This page collects calculated density of states near the Fermi level, maximum zone-centre phonon frequency without LO shift and minimum optical phonon frequency for 9 crystals of three elements. The calculations used SOGGA as implemented in VASP.

\begin{tabular}{lrrr}
\hline
crystal & DOS within 0.2 eV of the Fermi level (states/eV per atom) & max. phonon at Γ, no LO shift (cm⁻¹) & min. optical phonon at Γ (cm⁻¹) \\
\hline
CdCoO2 (P4/nmm) & 0.8 & 527.20 & -190 \\
AlGaCo2 (Heusler) & 0.6 & 351.45 & 235 \\
AlGaRu2 (Heusler) & 0.8 & 332.60 & 180 \\
AlGaNi2 (Heusler) & 0.4 & 320.91 & 169 \\
CaCuBi (P6\_3mc) & 0.1 & 229.08 & 72 \\
Pt2WMo (P4/mmm) & 0.8 & 227.77 & 97 \\
Rh2WMo (P4/mmm) & 0.5 & 227.09 & 131 \\
Ru2WMo (P4/mmm) & 1.0 & 226.20 & 127 \\
CaCuBi (half-Heusler) & 0.1 & 197.51 & 131 \\
\hline
\end{tabular}

CaCuBi (P6_3mc) and Pt2WMo have nearly the same maximum zone-centre phonon frequency without LO shift (229.08 cm⁻¹ and 227.77 cm⁻¹) but clearly different densities of states near the Fermi level (0.1 states/eV per atom and 0.8 states/eV per atom). Knowing the maximum zone-centre phonon frequency without LO shift of a crystal in this table says little about its density of states near the Fermi level. Among the 3 crystals that contain molybdenum, the density of states near the Fermi level averages 0.8 states/eV per atom. The other crystals average 0.5 states/eV per atom. Phonon frequencies below zero are imaginary frequencies written with a minus sign. Any such value means this form of the structure is unstable.